Listed below are the bulk modulus, shortest interatomic distance and density of 6 crystals of two elements, as calculated with PBEsol using the unnamed code.

```
crystal	structure	bulk modulus (GPa)	shortest distance (Å)	density (g/cm³)
K2Te	antifluorite	14	3.50	2.58
MgO	P6_3/mmc	130	2.02	3.02
Al12W	Im-3	97	2.71	3.94
TiSi2	Fddd	152	2.52	4.18
ScCu	CsCl type	98	2.78	5.45
CrGe	P2_13	174	2.38	7.97
```

With 7.97 g/cm³, CrGe has the highest density of all crystals in the table, whereas the density of K2Te is lowest, at 2.58 g/cm³. In general, a higher bulk modulus is accompanied by a higher density. Counter to this tendency, the density of MgO (3.02 g/cm³) is lower than that of Al12W (3.94 g/cm³), even though the bulk modulus of MgO is higher (130 GPa vs 97 GPa).